The elastic constant C44, formation energy and elastic constant C13 of crystals of space group R-3m that contain phosphorus

The table below lists the calculated elastic constant C44, formation energy and elastic constant C13 of 10 crystals of space group R-3m that contain phosphorus, obtained with PET-MAD-S 1.6 in UPET.

```
crystal,C44 (GPa),formation energy (eV/atom),C13 (GPa)
La2PN,64,-1.64,70
Ca6As3P,23,-1.09,28
Cs2Rb2PCl,7,-0.93,7
ScGaP2,17,-0.71,67
TaNb6P7,74,-0.66,113
Li4CdP2,12,-0.64,7
Mg6As3P,40,-0.62,28
Rb4ZnP2,5,-0.50,9
Zn6As3P,29,-0.07,48
Pb6As3P,6,0.19,37
```

- Broadly, crystals with a higher elastic constant C44 also tend to have a higher elastic constant C13.
- Mg6As3P does not fit this tendency: its elastic constant C44 is higher than that of ScGaP2 (40 GPa against 17 GPa), yet its elastic constant C13 is lower (28 GPa against 67 GPa).
- Among these crystals, TaNb6P7 has the highest elastic constant C44 at 74 GPa, while Rb4ZnP2 has the lowest at 5 GPa.